## Crystals of space group I-42m: lattice parameter c, formation energy and mean nearest-neighbour distance

The following table contains calculated values: the lattice parameter c, formation energy and mean nearest-neighbour distance of 9 crystals of space group I-42m, obtained with N12 in VASP.

| crystal | c (Å) | formation energy (eV/atom) | mean nearest-neighbour distance (Å) |
|---|---|---|---|
| NaCu2SbS4 | 10.177 | -0.352 | 2.37 |
| LiCu2SbS4 | 10.551 | -0.395 | 2.31 |
| Cu2AgSbS4 | 10.630 | -0.152 | 2.33 |
| Cu2HgSbS4 | 11.068 | -0.112 | 2.36 |
| LiAlCd2Se4 | 11.387 | -0.737 | 2.47 |
| Mg2InAgSe4 | 11.695 | -0.688 | 2.57 |
| TiCdCu2Te4 | 12.153 | -0.234 | 2.61 |
| CdCu2SnTe4 | 12.292 | -0.190 | 2.63 |
| CdCu2PbTe4 | 12.459 | -0.120 | 2.65 |

CdCu2PbTe4 shows the largest mean nearest-neighbour distance in the table (2.65 Å), while the smallest belongs to LiCu2SbS4 (2.31 Å). On the whole, the crystals with the larger mean nearest-neighbour distance are also those with the larger lattice parameter c. Compare NaCu2SbS4 with Cu2AgSbS4. The mean nearest-neighbour distance is larger for NaCu2SbS4 (2.37 Å, against 2.33 Å), while the lattice parameter c of NaCu2SbS4 is smaller (10.177 Å, against 10.630 Å).